**Computed mean nearest-neighbour distance, density and formation energy of crystals that contain tantalum**

The mean nearest-neighbour distance, density and formation energy given here for 9 crystals that contain tantalum were obtained by calculation, using r2SCAN as implemented in the unnamed code.

```
crystal,structure,mean nearest-neighbour distance (Å),density (g/cm³),formation energy (eV/atom)
Ta4CN,P2_1/m,2.175,15.276,-0.83
Ta5W3C8,R-3m,2.207,14.890,-0.38
TiTa8NbMo2,P-1,2.764,14.062,-0.05
Ta3NbC2,P3m1,2.190,13.154,-0.70
TaMo3,Fm-3m,2.756,12.080,-0.12
TaAlCu2,P4mm,2.557,10.051,-0.15
Ta2NbWO8,P-1,1.993,9.174,-2.59
TaSn2BiO6,Amm2,2.032,7.314,-1.79
Ta2NbPO10,Pmm2,1.800,6.693,-2.54
```

- The formation energy and the mean nearest-neighbour distance tend to go together in this table: a higher formation energy usually comes with a larger mean nearest-neighbour distance.
- Compare Ta2NbPO10 with Ta2NbWO8. Although Ta2NbPO10 has the higher formation energy (-2.54 eV/atom, against -2.59 eV/atom for Ta2NbWO8), its mean nearest-neighbour distance of 1.800 Å is smaller than the 1.993 Å of Ta2NbWO8.
- The formation energy ranges from -2.59 eV/atom for Ta2NbWO8 to -0.05 eV/atom for TiTa8NbMo2.
- If the table is split into the 3 crystals that contain oxygen and the rest, the mean formation energy is -2.31 eV/atom for the first group and -0.37 eV/atom for the second.